For this sheet I ran PBEsol calculations in VASP on 17 crystals that contain titanium. The table gives the resulting density, volume per atom and formation energy. I obtained the mean atomic mass from the formula of each crystal, not from the calculations.

```
crystal,structure,density (g/cm³),mean atomic mass (u),volume per atom (Å³),formation energy (eV/atom)
TiCuAgW,P4mm,11.19,100.8,14.961,0.214
TiTaW2,P4mm,15.32,149.1,16.166,-0.018
Hf3Ti3Al2Ni,Amm2,8.38,88.0,17.438,-0.292
Ti6AlSn,P-3m1,5.37,54.1,16.746,-0.316
TiAl3Ni3Mo,R3m,6.36,50.1,13.080,-0.370
TiVSiGe,Cm,5.81,49.9,14.261,-0.419
Ti2Al3C4,P6_3/mmc,3.89,25.0,10.648,-0.432
TiW3Si8,Immm,8.47,68.7,13.461,-0.479
ZrHfTi2Si8,Cm,5.43,49.2,15.037,-0.683
Ti2SnPbS6,P4/mmm,4.94,61.4,20.658,-0.767
Ti2Ni2SiGe,R3m,6.08,52.3,14.278,-0.781
Zr2HfTiSi4,Pm,6.56,65.1,16.498,-0.933
Ti4Ga2CN,P-3m1,5.69,44.6,13.016,-1.095
Ti2NbN3,P-3m1,6.58,38.4,9.707,-1.714
CaTi2PbO6,Imm2,6.27,43.9,11.632,-2.824
YbTiWO6,P4mm,7.41,55.6,12.466,-2.894
HfTi3O8,C2/m,5.75,37.5,10.835,-3.251
```

Among these crystals, the volume per atom of Ti2SnPbS6 is largest, at 20.658 Å³, while that of Ti2NbN3 is smallest, at 9.707 Å³. Crystals with a larger volume per atom mostly have a higher mean atomic mass as well. Not every pair follows this. For ZrHfTi2Si8 the volume per atom is 15.037 Å³ and for YbTiWO6 it is 12.466 Å³, so ZrHfTi2Si8 has the larger volume per atom, yet the mean atomic mass of ZrHfTi2Si8, 49.2 u, is lower than that of YbTiWO6, 55.6 u. For TiCuAgW the volume per atom is 14.961 Å³, for ZrHfTi2Si8 it is 15.037 Å³, nearly the same value. The mean atomic mass, in contrast, is 100.8 u for TiCuAgW and 49.2 u for ZrHfTi2Si8. I average the volume per atom separately: 11.644 Å³ for the 3 crystals that contain oxygen, and 14.711 Å³ for the rest.